Density and mean nearest-neighbour distance of crystals that contain nitrogen

The density and mean nearest-neighbour distance of 10 crystals that contain nitrogen follow. They were calculated with the unnamed code, using PBEsol.

```
crystal	structure	density (g/cm³)	mean nearest-neighbour distance (Å)
Sr6TeCN2	P4/mmm	4.58	2.70
GaIn3Sb3N	Pmm2	6.04	2.54
Hf3AlN	Cmcm	11.71	2.35
Zr3TiN4	Cmmm	6.99	2.21
Zr2TiNbN4	P-6m2	7.29	2.19
TaMoN2	Pmm2	12.32	2.18
HfTiNbN3	Imm2	9.55	2.16
VW3CN3	P3m1	13.98	2.14
Cd2Co3Ni3N2	P4mm	9.23	2.05
VW3N4	P3m1	12.11	1.93
```

There is a negative tendency. Where the mean nearest-neighbour distance is larger, the density is mostly lower. An exception: TaMoN2 has a larger mean nearest-neighbour distance than Cd2Co3Ni3N2 (2.18 Å against 2.05 Å). Its density is higher all the same (12.32 g/cm³ against 9.23 g/cm³). Hf3AlN and Zr2TiNbN4 form a further exception. With 2.35 Å, Hf3AlN has a larger mean nearest-neighbour distance than Zr2TiNbN4 with 2.19 Å. But the density of Hf3AlN is higher: 11.71 g/cm³ for Hf3AlN, 7.29 g/cm³ for Zr2TiNbN4. Compare HfTiNbN3 and VW3CN3. Mean nearest-neighbour distance: 2.16 Å and 2.14 Å. Density: 9.55 g/cm³ and 13.98 g/cm³. Similar mean nearest-neighbour distance, different density. The highest density belongs to VW3CN3, at 13.98 g/cm³. The lowest density belongs to Sr6TeCN2, at 4.58 g/cm³.

These calculations do not show whether all of these crystals can be made. Some exist only on paper.